Here are 20 crystals of space group I-4m2 with their minimum optical phonon frequency and volume per atom, calculated with MACE-MPA-0 using MACE.

```
crystal	min. optical phonon at Γ (cm⁻¹)	volume per atom (Å³)
FeCoNi2	182	11.2
MnMoN	125	11.3
YAl2InN4	-325	11.5
ScAlIn2N4	-214	11.6
Si5GeC4	112	12.2
Zr2Mo2CN	-154	14.1
Cu2AgPt	117	14.5
TaAl2Ni	111	14.8
ErFeNiSi2	124	14.8
Li2LaNdO4	-209	15.5
LaNdAg2O4	-30	16.6
MgTi2Ga	97	17.5
GdScSi4	30	18.0
Si9C	109	18.1
InGeSbS4	-181	22.9
Si2Ge3Sn	68	23.9
Y2GeS4	-110	23.9
Al4GaSb2As3	53	25.7
ZnCd2Se2S	46	26.7
ScPbSe2I	31	35.7
```

As far as this table goes, knowing the minimum optical phonon frequency tells you little about the volume per atom. The 3 crystals that contain indium have a mean minimum optical phonon frequency of -240 cm⁻¹, and the others one of 41 cm⁻¹. The highest minimum optical phonon frequency belongs to FeCoNi2 (182 cm⁻¹), while YAl2InN4 has the lowest (-325 cm⁻¹).

In the phonon table, a negative frequency stands for an imaginary one. This means the structure is not stable in this form. Keep in mind that some of these crystals exist only on paper, and the calculations say nothing about whether each one can be made.